Calculated maximum atomic spin moments for crystals that contain vanadium

For 12 crystals that contain vanadium, the maximum atomic spin moments were calculated at the MS2 level using VASP. The results are collected in the following table. The geometries used here come from an earlier relaxation with r2SCAN. The mean atomic mass is not a result of the calculations. It follows directly from the chemical formula.

```
crystal      structure  mean atomic mass (u)  max. spin moment of an atom (μB)
V3MoO8            C2/m                    31                             1.523
HfTa2VO8          C222                    60                             2.373
Nb2VCN2           I4mm                    46                             1.829
VO2             rutile                    28                             1.099
LiVMnF6         P4_2nm                    25                             4.592
V3WO8             C2/m                    39                             1.624
TaV2MoO6            R3                    47                             1.826
V3IrO8            C2/m                    39                             0.951
VMnCuF6         P4_2nm                    31                             4.594
V3Pd3Pt2Ge2       P3m1                   101                             2.194
ScNb2VO8          C222                    34                             1.734
VO2           P4_2/mnm                    28                             1.098
```

Within this set, the mean atomic mass does not follow the maximum atomic spin moment in any clear way. The 8 crystals that contain oxygen have a mean maximum atomic spin moment of 1.528 μB. The others have a mean of 3.302 μB.